Calculated values of elastic constant C13 and density for crystals of space group P6_3/mmc

The table lists the elastic constant C13 and density of 11 crystals of space group P6_3/mmc, which we calculate with PET-OMAD-S in UPET 0.3.1.

```
crystal	C13 (GPa)	density (g/cm³)
TlCN2	35.18	6.15
Ta2Al3C4	113.86	8.21
GaSn2N	43.44	7.13
OsB2	218.67	13.12
Ba3AgN	6.71	5.26
BaNbS3	25.60	4.80
AlAgO2	68.64	6.32
LiGaC	-2.27	4.00
LiO	8.90	2.39
BaAgSb	22.73	6.67
GaAgO2	77.97	7.29
```

As a tendency, the table pairs a higher elastic constant C13 with a higher density. TlCN2 and BaAgSb go against this tendency. The elastic constant C13 of TlCN2 is higher (35.18 GPa against 22.73 GPa), yet its density is lower (6.15 g/cm³ against 6.67 g/cm³). The elastic constant C13 ranges from -2.27 GPa for LiGaC to 218.67 GPa for OsB2.